The lattice parameter c, mean nearest-neighbour distance and minimum direct gap of 11 crystals of space group R32 that contain oxygen were calculated with optB88-vdW in SIESTA, and the results are collected in the following table.

| crystal | c (Å) | mean nearest-neighbour distance (Å) | minimum direct gap (eV) |
|---|---|---|---|
| Y2SnPbO6 | 15.0601 | 2.14 | 1.071 |
| Y2TiPbO6 | 15.0765 | 2.05 | 1.661 |
| Y2ZrPbO6 | 14.7209 | 2.13 | 1.970 |
| LaAl2BiO6 | 13.1753 | 2.04 | 2.701 |
| SrZrAl2O6 | 12.8960 | 1.98 | 3.428 |
| SrHfAl2O6 | 12.8823 | 1.97 | 3.690 |
| LaScAl2O6 | 12.9941 | 1.98 | 3.748 |
| LuAlO3 | 13.8697 | 2.02 | 4.148 |
| YAlO3 | 13.8731 | 2.03 | 4.163 |
| ScAlO3 | 13.6571 | 1.97 | 4.457 |
| LaLuAl2O6 | 12.9785 | 2.00 | 4.784 |

The minimum direct gap ranges from 1.071 eV for Y2SnPbO6 to 4.784 eV for LaLuAl2O6. Mean nearest-neighbour distance and minimum direct gap are negatively correlated in this set: crystals whose mean nearest-neighbour distance is larger mostly have a smaller minimum direct gap. This does not apply to every pair. YAlO3 has a larger mean nearest-neighbour distance than SrZrAl2O6 (2.03 Å and 1.98 Å) and nevertheless a larger minimum direct gap (4.163 eV and 3.428 eV). The comparison of LaLuAl2O6 with SrHfAl2O6 also departs from the trend. Although the mean nearest-neighbour distance of LaLuAl2O6 is larger (2.00 Å compared with 1.97 Å), its minimum direct gap of 4.784 eV is larger than the 3.690 eV found for SrHfAl2O6. Averaged over the 3 crystals that contain lead, the minimum direct gap is 1.567 eV. For the remaining crystals the mean is 3.890 eV.